**Change in volume per atom and distance to the site's neighbours for a set of point defects in crystals that contain germanium: calculated values**

The following table contains 15 point defects in crystals that contain germanium. For each, the change in volume per atom and distance to the site's neighbours were computed with GFN1-xTB in tblite 0.8.0.

```
crystal     crystal structure                                                                defect  change in volume (%)  mean distance to neighbours (Å)
Si3Ge2SnC2               P3m1                                            Sb-doped, cell of 32 atoms                  1.38                           2.3285
Si5Ge4C                 I-4m2                                                                10% Ga                  1.07                           2.5031
Si5Ge3                   P3m1                                            Ga-doped, cell of 32 atoms                  0.62                           2.5156
Ge3Sn                    P3m1                                            Bi-doped, cell of 36 atoms                  1.56                           2.7770
SiGe                      R3m  Ga-doped, +2.4% biaxial strain in the (0001) plane, cell of 32 atoms                  0.43                           2.5299
SiGe11                   P3m1                                            Ga-doped, cell of 48 atoms                  0.47                           2.5381
Si3Ge4Sn                  R3m                                            Ga-doped, cell of 32 atoms                  0.68                           2.5120
SiGe2Sn                 P-4m2                                            Ga-doped, cell of 32 atoms                 -0.40                           2.5186
Si4Ge3Sn                   Cm                                            Ga-doped, cell of 32 atoms                 -0.25                           2.5227
Ge7C                    P-43m                                             O-doped, cell of 32 atoms                  1.30                           2.6285
Si3GeSn                    Cm                                            Bi-doped, cell of 30 atoms                  0.50                           2.6747
Co4Si3Ge                   R3                                            Ni-doped, cell of 32 atoms                  0.22                           2.5988
GeSn                       Pm                                                                 25% P                 -3.33                           2.5298
SiGeSn                   P3m1                                                                25% Ga                 -1.41                           2.5488
Si3Ge7                    R3m                                             B-doped, cell of 30 atoms                 -2.94                           2.2123
```

- At the two ends of the range in change in volume per atom are GeSn with 25% P, with -3.33 %, and Bi-doped Ge3Sn, with 1.56 %.
- The change in volume per atom and the distance to the site's neighbours do not appear to be related in any systematic way here.
- Among the crystals in the table, 3 contain carbon. Their mean change in volume per atom is 1.25 %, while that of the rest is -0.32 %.